### Calculation of mean nearest-neighbour distance, bulk modulus, maximum zone-centre phonon frequency without LO shift and shear modulus for crystals of two elements

The table lists the mean nearest-neighbour distance, bulk modulus, maximum zone-centre phonon frequency without LO shift and shear modulus of 6 crystals of two elements, as calculated with MACE-MPA-0 in MACE.

| crystal | mean nearest-neighbour distance (Å) | bulk modulus (GPa) | max. phonon at Γ, no LO shift (cm⁻¹) | shear modulus (GPa) |
|---|---|---|---|---|
| TaCu (C2/m) | 2.5004 | 166.04 | 236 | 38.48 |
| Fe2Pd (C2/c) | 2.5791 | 145.70 | 214 | 38.73 |
| HfSi2 (Fddd) | 2.6501 | 143.94 | 285 | 86.67 |
| Ni3Ge (Cu3Au type) | 2.5288 | 188.72 | 256 | 84.00 |
| NaSn3 (Cu3Au type) | 3.3496 | 42.01 | 151 | 13.54 |
| LaIn6 (P4/nbm) | 2.9940 | 46.35 | 169 | 12.23 |

Where the mean nearest-neighbour distance is larger, the bulk modulus is mostly lower. An exception is found in Ni3Ge and TaCu: the mean nearest-neighbour distance of Ni3Ge is larger (2.5288 Å against 2.5004 Å), yet its bulk modulus is higher (188.72 GPa against 166.04 GPa). The mean nearest-neighbour distance ranges from 2.5004 Å for TaCu to 3.3496 Å for NaSn3.